The following table gathers calculated product of resistivity and mean free path and density of states near the Fermi level for 7 crystals with the Heusler structure. The calculations were performed in VASP at the PBE level.

```
crystal  resistivity × mean free path (×10⁻¹⁶ Ω m²)  DOS within 0.2 eV of the Fermi level (states/eV per atom)
Zn2CuAu                                       8.207                                                       0.25
MgCd2Ag                                      10.717                                                       0.27
TaWMo2                                        7.732                                                       0.45
CuHg2Sn                                       7.765                                                       0.48
MgNi2Sn                                       8.348                                                       0.51
TiTaCu2                                      11.112                                                       1.16
NbIrRu2                                       5.253                                                       2.06
```

The density of states near the Fermi level does not appear to follow the product of resistivity and mean free path in any consistent way here. No crystal in the table exceeds TiTaCu2 in product of resistivity and mean free path (11.112 ×10⁻¹⁶ Ω m²), and none falls below NbIrRu2 (5.253 ×10⁻¹⁶ Ω m²).